With PET-MAD-S 1.6 in UPET 0.3.1, the mean nearest-neighbour distance and density were calculated for 7 crystals that contain arsenic. The table collects the results. The column for mean atomic mass comes straight from the formula of each crystal, not from the calculations.

| crystal | structure | mean nearest-neighbour distance (Å) | density (g/cm³) | mean atomic mass (u) |
|---|---|---|---|---|
| Al3AsPN | P3m1 | 2.148 | 3.156 | 33.47 |
| AlGa3As2P2 | R3m | 2.391 | 4.317 | 55.99 |
| Ga6AsP5 | P-4m2 | 2.370 | 4.349 | 54.01 |
| AlGa5As4P2 | Pmm2 | 2.415 | 4.647 | 61.44 |
| GaInAs2 | Cm | 2.502 | 5.414 | 83.60 |
| Ga3InBiAs3 | Amm2 | 2.507 | 5.965 | 94.72 |
| AlGa3Bi2As2 | Pm | 2.536 | 6.118 | 100.49 |

As a tendency, density and mean atomic mass rise together. Entries with a higher density generally show a higher mean atomic mass. One exception is Ga6AsP5: its density is higher than that of AlGa3As2P2 (4.349 g/cm³ against 4.317 g/cm³), yet its mean atomic mass is lower, at 54.01 u against 55.99 u. For the crystals that contain phosphorus, 4 in number, the mean density is 4.117 g/cm³. The rest come to 5.832 g/cm³. Of all entries, AlGa3Bi2As2 has the highest density (6.118 g/cm³) and Al3AsPN the lowest (3.156 g/cm³).